## Computed values of band gaps for crystals of space group Cm that contain phosphorus

The table below lists the band gaps of 12 crystals of space group Cm that contain phosphorus, as I calculated them with MS2 in GPAW. The crystal structures come from an earlier relaxation with PBEsol. Unlike the other columns, the mean atomic mass comes from the formula, not from the calculations. Not all of the crystals here are known to be makeable, and calculations of this kind do not decide it. Some exist only on paper.

| crystal | mean atomic mass (u) | band gap (eV) |
|---|---|---|
| Al3AsP2 | 36 | 2.1 |
| Al4GaAs2P3 | 42 | 1.6 |
| AlGa2P3 | 43 | 1.9 |
| Ga6PN5 | 43 | 0.0 |
| Al4SbAs2P | 51 | 1.2 |
| Ga3InP4 | 56 | 1.7 |
| Ga3AsP2 | 58 | 1.5 |
| Al2Ga2SbAs2P | 62 | 1.1 |
| GaInAsP | 73 | 0.6 |
| Ga4SbAs2P | 73 | 0.4 |
| TaNb2P3 | 77 | 0.0 |
| GaIn3As2P2 | 78 | 0.6 |

As a rule, the band gap falls as the mean atomic mass rises in this table, though not in every case. One deviation concerns Al2Ga2SbAs2P and Ga6PN5: with 62 u against 43 u, Al2Ga2SbAs2P has the higher mean atomic mass, yet its band gap, 1.1 eV, is larger than the 0.0 eV of Ga6PN5.